For 11 crystals that contain tantalum, the band gaps were calculated with HSE06, using VASP 6.6.1. The values are given in the table below. The crystal structures had been relaxed with PBEsol before these calculations. Unlike the other columns, the mean atomic mass was not calculated but derived from the formula.

| crystal | structure | band gap (eV) | mean atomic mass (u) |
|---|---|---|---|
| TaN | rock salt | 0.000 | 97.48 |
| ScTaPb2O6 | P4/mmm | 3.119 | 73.63 |
| LiTaO3 | R-3 | 6.001 | 47.18 |
| SrTaO3 | cubic perovskite | 0.000 | 63.31 |
| TaP | I4_1md | 0.000 | 105.96 |
| TaNb2VO10 | P-4 | 3.473 | 41.26 |
| MgTa2O6 | C2/m | 6.036 | 53.58 |
| Ta3VS10 | Amm2 | 1.022 | 65.31 |
| TaCrTe4 | Cmmm | 0.000 | 123.89 |
| TaAu3S4 | P-43m | 1.443 | 112.51 |
| LaTaO4 | P2/c | 5.503 | 63.98 |

As a rule, the crystals with the higher mean atomic mass are those with the smaller band gap. TaAu3S4 and SrTaO3 run against this tendency. Although TaAu3S4 has the higher mean atomic mass (112.51 u, compared with 63.31 u for SrTaO3), its band gap of 1.443 eV is larger than the 0.000 eV of SrTaO3. For SrTaO3 and LaTaO4, the mean atomic mass is almost equal (63.31 u and 63.98 u), while the band gap is clearly not (0.000 eV and 5.503 eV). A mean band gap of 4.022 eV is found for the 6 crystals that contain oxygen, compared with 0.493 eV for the rest.